The table below gives the maximum atomic spin moment and volume per atom for 10 crystals of four elements. All values were obtained from PBE+U calculations carried out in VASP 6.6.1.

| crystal | max. spin moment of an atom (μB) | volume per atom (Å³) |
|---|---|---|
| Gd3CoCu3Au2 (R-3) | 6.97 | 19.77 |
| La3CrSnO8 (Cmcm) | 1.06 | 16.07 |
| Na2Zn4Ni2O7 (P4_2/mnm) | 1.79 | 12.70 |
| K2Cr2Ga2O7 (P-3m1) | 2.91 | 21.29 |
| Li2EuTa2O7 (I4/mmm) | 6.71 | 12.19 |
| Sr3VCoO7 (Aea2) | 2.89 | 13.09 |
| Sr2GaFeF9 (P2_1) | 3.77 | 14.55 |
| Sr3Ti4Cr2O15 (C2) | 2.17 | 12.51 |
| Sr3VCr2O9 (P6_3/mmc) | 2.45 | 12.09 |
| VMnGeO4 (I2_12_12_1) | 4.61 | 11.63 |

Within this set, the volume per atom and the maximum atomic spin moment show no clear relation to each other. For the 3 crystals that contain vanadium, we obtain a mean volume per atom of 12.27 Å³, while the rest average 15.58 Å³.

A comparison of Li2EuTa2O7 and Sr3VCr2O9 reveals a clear difference in maximum atomic spin moment (6.71 μB and 2.45 μB) despite nearly equal values of the volume per atom (12.19 Å³ and 12.09 Å³). Among the crystals considered, K2Cr2Ga2O7 has the largest volume per atom (21.29 Å³), whereas VMnGeO4 has the smallest volume per atom (11.63 Å³).